Using LAMMPS 22 Jul 2025 at the rigid-ion Morse level, I obtained the mean nearest-neighbour distance and density for 10 crystals with the spinel structure, as tabulated below. Unlike the other columns, the mean atomic mass requires no calculation and is derived from the formula alone.

| crystal | mean nearest-neighbour distance (Å) | mean atomic mass (u) | density (g/cm³) |
|---|---|---|---|
| MnAl2O4 | 1.935 | 25 | 4.19 |
| ZnAl2O4 | 1.914 | 26 | 4.67 |
| MgCr2O4 | 1.987 | 27 | 4.32 |
| CaCr2O4 | 2.070 | 30 | 4.06 |
| Co2SiO4 | 1.770 | 30 | 5.14 |
| Cr2NiO4 | 1.980 | 32 | 5.12 |
| Cr2CoO4 | 1.984 | 32 | 5.11 |
| Fe2CoO4 | 1.967 | 34 | 5.40 |
| GeNi2O4 | 1.837 | 36 | 5.95 |
| Co2GeO4 | 1.845 | 36 | 5.81 |

- As a rule, though not without exceptions, the crystals with a higher density are those whose mean nearest-neighbour distance is smaller.
- An exception is found for Cr2CoO4 and MnAl2O4: the density of Cr2CoO4 is higher (5.11 g/cm³ against 4.19 g/cm³), yet its mean nearest-neighbour distance is larger (1.984 Å against 1.935 Å).
- Of all entries, CaCr2O4 has the largest mean nearest-neighbour distance (2.070 Å) and Co2SiO4 the smallest (1.770 Å).